### Computed density and band gap: crystals of space group P2_1/m

This page collects calculated density and band gap for 7 crystals of space group P2_1/m. The calculations were carried out in the unnamed code at the r2SCAN+D3(BJ)-ATM level. The mean atomic mass is derived from the formula of each crystal rather than calculated.

<table>
<tr><th>crystal</th><th>density (g/cm³)</th><th>mean atomic mass (u)</th><th>band gap (eV)</th></tr>
<tr><td>SnH9C3Cl</td><td>2.0</td><td>14</td><td>5.2</td></tr>
<tr><td>SnH9C3Br</td><td>2.3</td><td>17</td><td>4.9</td></tr>
<tr><td>SnH9C3I</td><td>2.5</td><td>21</td><td>4.3</td></tr>
<tr><td>TaNbO5</td><td>6.1</td><td>51</td><td>2.7</td></tr>
<tr><td>As2SeSBr2</td><td>4.6</td><td>70</td><td>1.4</td></tr>
<tr><td>CdBiClO2</td><td>6.9</td><td>78</td><td>3.5</td></tr>
<tr><td>CdBiBrO2</td><td>7.2</td><td>87</td><td>3.1</td></tr>
</table>

- When the crystals are compared by mean atomic mass, those with the higher values are mostly found to have a higher density too.
- As2SeSBr2 and TaNbO5 go against this. Although the mean atomic mass of As2SeSBr2 (70 u) is higher than that of TaNbO5 (51 u), a lower density is obtained for As2SeSBr2: 4.6 g/cm³ against 6.1 g/cm³.
- Although the atoms of As2SeSBr2 are heavier on average, As2SeSBr2 has the lower density. The explanation lies in the volume per atom, which is 25.20 Å³ for As2SeSBr2 and 13.85 Å³ for TaNbO5. Density being mass per volume, the extra room more than makes up for the higher mass.
- A steady rise in density is seen down the group: SnH9C3Cl 2.0 g/cm³, SnH9C3Br 2.3 g/cm³, SnH9C3I 2.5 g/cm³.